The table lists work function and mean nearest-neighbour distance for 18 sheets that contain tin. All values were calculated with PBEsol in VASP 6.6.1.

\begin{tabular}{lrr}
\hline
crystal & work function (eV) & mean nearest-neighbour distance (Å) \\
\hline
Zr3SnS8 & 6.482 & 2.557 \\
Ti3SnS8 & 6.000 & 2.433 \\
Zr2Sn2Se7S & 5.862 & 2.635 \\
Hf2Sn2Se7S & 5.856 & 2.624 \\
Ti2Sn2Se7S & 5.765 & 2.532 \\
TiSn3Se8 & 5.704 & 2.640 \\
ZrHf2SnSe8 & 5.663 & 2.667 \\
ZrTiSnSe6 & 5.569 & 2.592 \\
ZrSnTe2S2 & 5.412 & 2.684 \\
Ge2Sn2Se5O3 & 5.269 & 2.252 \\
Ta2Sn2Se5S3 & 5.245 & 2.543 \\
GeSnTe2Se2 & 5.175 & 2.684 \\
HfSn2Te6 & 5.160 & 2.894 \\
TiSnTe2Se2 & 5.156 & 2.638 \\
Sn2Te3Se & 5.091 & 2.762 \\
HfSn3Te8 & 5.080 & 2.897 \\
Ga2SnTe4 & 4.890 & 2.845 \\
WSnTe4 & 4.763 & 2.767 \\
\hline
\end{tabular}

Compare the two ends. Zr3SnS8 shows the largest work function, 6.482 eV. WSnTe4 shows the smallest work function, 4.763 eV. Look at work function and mean nearest-neighbour distance side by side. A larger work function usually comes with a smaller mean nearest-neighbour distance. Take Zr2Sn2Se7S and Ge2Sn2Se5O3. Zr2Sn2Se7S has the larger work function, 5.862 eV against 5.269 eV. But its mean nearest-neighbour distance is larger, 2.635 Å against 2.252 Å.